**Crystals that contain aluminium and their calculated c-axis lattice thermal conductivity at 300 K and mean nearest-neighbour distance**

For 7 crystals that contain aluminium, the c-axis lattice thermal conductivity at 300 K and mean nearest-neighbour distance given here were obtained from PET-OMat-S+D3(BJ) calculations carried out with UPET.

```
crystal           c-axis lattice thermal conductivity at 300 K (W/(m K))  mean nearest-neighbour distance (Å)
Al2InSb3 (I-4m2)                                                      10                                 2.70
Al2GaN3 (P-3m1)                                                       17                                 2.04
Al5GaP6 (P3m1)                                                        31                                 2.36
Al2InN3 (I-4m2)                                                       50                                 1.95
ScAlN2 (P3m1)                                                         60                                 1.95
Al2GaN3 (I-4m2)                                                       77                                 1.90
AlN (NiAs type)                                                       77                                 2.03
```

The c-axis lattice thermal conductivity at 300 K and the mean nearest-neighbour distance tend to move in opposite directions: where the c-axis lattice thermal conductivity at 300 K is higher, the mean nearest-neighbour distance is mostly smaller. This is not without exceptions. AlN, whose c-axis lattice thermal conductivity at 300 K of 77 W/(m K) is higher than that of Al2InN3 (50 W/(m K)), has a mean nearest-neighbour distance of 2.03 Å, which is larger than the 1.95 Å of Al2InN3. Of all the crystals in the table, Al2InSb3 shows the largest mean nearest-neighbour distance (2.70 Å) and Al2GaN3 (I-4m2) the smallest (1.90 Å).